We look at 10 crystals with the cubic perovskite structure. The table gives their volumes per atom. The values were calculated in GPAW 26.7.0 with PBEsol+D3(BJ)+ATM. The mean atomic mass does not come from the calculations. It is found from the formula alone.

```
crystal  volume per atom (Å³)  mean atomic mass (u)
CsSnI3                  43.88                126.46
CsPbBr3                 38.80                115.96
CsPbCl3                 34.13                 89.29
HfPbO3                  13.83                 86.74
BaPbO3                  15.35                 78.51
BaTaO3                  13.36                 73.26
PbZrO3                  13.91                 69.28
SrNbO3                  12.71                 45.70
SrFeO3                  10.77                 38.29
KAlO3                   10.89                 22.82
```

Crystals with a higher mean atomic mass mostly have a larger volume per atom as well. Compare HfPbO3 and BaPbO3. The mean atomic mass is higher for HfPbO3, 86.74 u against 78.51 u. Still, the volume per atom of HfPbO3 is smaller, 13.83 Å³ against 15.35 Å³. Now group the crystals. Those that contain oxygen number 7. Their volume per atom averages 12.97 Å³, against 38.94 Å³ for the others.